# Densities of states near the Fermi level for a set of crystals of space group Fmmm

The table below lists the densities of states near the Fermi level of 11 crystals of space group Fmmm, as calculated with r2SCAN in VASP 6.6.1. The geometries were taken from an earlier relaxation carried out with PBE. The mean atomic mass is included for reference. It is fixed by the formula and does not come from the calculations.

<table>
<tr><th>crystal</th><th>DOS within 0.2 eV of the Fermi level (states/eV per atom)</th><th>mean atomic mass (u)</th></tr>
<tr><td>MnFe3Co2Ni2</td><td>0.660</td><td>57.2</td></tr>
<tr><td>CaSbBr</td><td>0.233</td><td>80.6</td></tr>
<tr><td>NbMo2</td><td>0.512</td><td>94.9</td></tr>
<tr><td>GeSn</td><td>0.344</td><td>95.7</td></tr>
<tr><td>SrSbBr</td><td>0.517</td><td>96.4</td></tr>
<tr><td>BaSbBr</td><td>0.644</td><td>113.0</td></tr>
<tr><td>Ti2W3</td><td>1.091</td><td>129.5</td></tr>
<tr><td>W3Mo2</td><td>0.483</td><td>148.7</td></tr>
<tr><td>TiW6</td><td>0.573</td><td>164.4</td></tr>
<tr><td>Ta2W3</td><td>0.581</td><td>182.7</td></tr>
<tr><td>TaW6</td><td>0.364</td><td>183.4</td></tr>
</table>

At one end of the range lies Ti2W3, whose density of states near the Fermi level of 1.091 states/eV per atom is the highest in the table. At the other end lies CaSbBr, with 0.233 states/eV per atom. No clear relation between the mean atomic mass and the density of states near the Fermi level can be seen in this table. If one element is taken down its group as in CaSbBr 0.233 states/eV per atom, SrSbBr 0.517 states/eV per atom, BaSbBr 0.644 states/eV per atom, each step is accompanied by a rise in density of states near the Fermi level.